Using VASP with PBEsol, we calculated the band gap and formation energy of 10 crystals of four elements, and the results are collected in the table. The mean atomic mass needs no calculation beyond the formula itself.

```
crystal       structure  band gap (eV)  mean atomic mass (u)  formation energy (eV/atom)
ZrTiSn2O6          I4mm           1.42                 47.25                       −2.45
K2Y2S3O              Pm           2.19                 46.02                       −2.11
TaWMoAs3          P-6m2           0.00                114.25                       −0.26
NiPtIr2Ge4           Pm           0.00                116.09                       −0.41
Sc3B5As4P4           Pm           0.00                 38.28                       −0.34
Mg4CdHg5Te10         C2           0.44                124.43                       −0.43
AgAuBrCl           P3m1           0.00                105.05                       −0.13
HfZnCu2S4           I-4           1.28                 62.40                       −0.80
ZnCd3Te3S           R3m           0.60                102.18                       −0.42
Si4Ge3Sn2C3        P3m1           0.00                 50.31                        0.42
```

- Sorting by band gap shows a tendency: the larger the band gap, the lower the formation energy, with some departures.
- Consider K2Y2S3O and ZrTiSn2O6. Although the band gap of K2Y2S3O is larger (2.19 eV against 1.42 eV), its formation energy is higher: −2.11 eV/atom against −2.45 eV/atom.
- Crystals that contain sulfur, 3 in all, reach a mean band gap of 1.36 eV. The remaining ones come to 0.27 eV.

Calculations like these say nothing about whether all the crystals can be made. Some of them exist only on paper.